I ran vdW-DF2 calculations in SIESTA 5.4.2 for 6 films that contain gallium, and the table collects the resulting band gap, ionisation energy and electron affinity. Before these calculations, the structures had been relaxed with a different method, r2SCAN.

| crystal | crystal structure | film | band gap (eV) | ionisation energy (eV) | electron affinity (eV) |
|---|---|---|---|---|---|
| ScAl2GaO6(10-10) | P-3m1 | 5.4 Å | 2.2 | 6.7 | 4.5 |
| GaCuSe2(110) | I-42d | 7.9 Å | 1.2 | 5.3 | 4.1 |
| Al4GaSb5(100) | Imm2 | 8.7 Å | 0.9 | 4.8 | 3.9 |
| LiGaSe2(110) | I-42d | 10.4 Å | 2.3 | 6.1 | 3.8 |
| GaIn2SbAs2(100) | Imm2 | 4.3 Å | 1.4 | 5.1 | 3.7 |
| AlGa2As2P(010) | Imm2 | 4.0 Å | 1.7 | 5.4 | 3.7 |

If you compare band gaps and ionisation energies, the crystals with the larger band gaps mostly also have the higher ionisation energies. LiGaSe2(110) and ScAl2GaO6(10-10) are a case where the trend breaks. Although LiGaSe2(110) has the larger band gap, at 2.3 eV versus 2.2 eV, its ionisation energy is lower, at 6.1 eV versus 6.7 eV. The ionisation energy is highest for ScAl2GaO6(10-10), with 6.7 eV, and lowest for Al4GaSb5(100), with 4.8 eV.